## A computational survey of shortest interatomic distances in crystals that contain rubidium

For 11 crystals that contain rubidium, the shortest interatomic distances were determined by calculation. The method was PBEsol and the code was the unnamed code. The mean atomic mass is not a calculated quantity but follows directly from the chemical formula.

| crystal | structure | mean atomic mass (u) | shortest distance (Å) |
|---|---|---|---|
| RbBi2 | cubic Laves | 167.8 | 3.37 |
| Rb3Bi | P6/mmm | 116.3 | 3.61 |
| Rb2Te | antifluorite | 99.5 | 3.65 |
| Rb2InAgCl6 | Fm-3m | 60.6 | 2.52 |
| RbCl | CsCl type | 60.5 | 3.37 |
| RbLiZnS2 | I-4m2 | 44.4 | 2.38 |
| RbH | rock salt | 43.2 | 2.96 |
| RbVN2 | I-42d | 41.1 | 1.79 |
| Rb2MnF5 | P4/mmm | 40.1 | 1.86 |
| RbOH | P2_1/m | 34.2 | 0.97 |
| RbCaH3 | cubic perovskite | 25.7 | 2.24 |

On the whole, the data show a positive tendency, with a larger shortest interatomic distance mostly found alongside a higher mean atomic mass. RbBi2 and Rb2Te run counter to this tendency. The mean atomic mass of RbBi2 (167.8 u) exceeds that of Rb2Te (99.5 u), whereas the shortest interatomic distance of RbBi2 (3.37 Å) is smaller than that of Rb2Te (3.65 Å). A further exception is found for RbVN2 and RbCaH3: RbVN2 has the higher mean atomic mass of the two (41.1 u against 25.7 u), yet its shortest interatomic distance (1.79 Å) is smaller than that of RbCaH3 (2.24 Å). A mean shortest interatomic distance of 2.06 Å is obtained for the 3 crystals that contain hydrogen, as opposed to 2.82 Å for the rest of the set.